Below are the mean nearest-neighbour distances of 13 crystals that contain iron. They were calculated, not measured. The method was PBE, and the program was VASP. The mean atomic mass is not a result of the calculations. It follows from the formula.

\begin{tabular}{lrrr}
\hline
crystal & structure & mean nearest-neighbour distance (Å) & mean atomic mass (u) \\
\hline
Mn2FePt9 & P4/mmm & 2.7612 & 160.12 \\
Fe2PdPt & I4/mmm & 2.6844 & 103.30 \\
FeSb & P6/mmm & 2.6698 & 88.80 \\
Fe3Pd2 & R-3m & 2.5802 & 76.08 \\
NdFeCuSi3 & P-6m2 & 2.5275 & 57.98 \\
SrCaFe4As4 & Cmmm & 2.4938 & 65.08 \\
Fe2CoNi2 & Cm & 2.4827 & 57.60 \\
Fe3Ni3Si2 & Pmmm & 2.4597 & 49.97 \\
MnFe7 & Cmmm & 2.4416 & 55.73 \\
FePtSi4 & R-3m & 2.3275 & 60.54 \\
AlFeBi2O6 & P4/mmm & 2.0582 & 59.68 \\
FePtB2 & Amm2 & 2.0268 & 68.14 \\
CrFe3Co2O8 & R-3m & 1.9333 & 33.24 \\
\hline
\end{tabular}

No crystal in the table exceeds the mean nearest-neighbour distance of Mn2FePt9, which is 2.7612 Å. None falls below that of CrFe3Co2O8, which is 1.9333 Å. The table shows a tendency. A larger mean nearest-neighbour distance usually comes with a higher mean atomic mass.

Compare Fe2CoNi2 with FePtB2. Fe2CoNi2 has the larger mean nearest-neighbour distance of the two, 2.4827 Å against 2.0268 Å. Its mean atomic mass is still lower, 57.60 u against 68.14 u. This pair is an exception. The tendency also fails for Fe3Ni3Si2 relative to AlFeBi2O6. Here Fe3Ni3Si2 is the crystal with the larger mean nearest-neighbour distance, 2.4597 Å as opposed to 2.0582 Å. Its mean atomic mass, however, is lower than that of AlFeBi2O6, with 49.97 u as opposed to 59.68 u.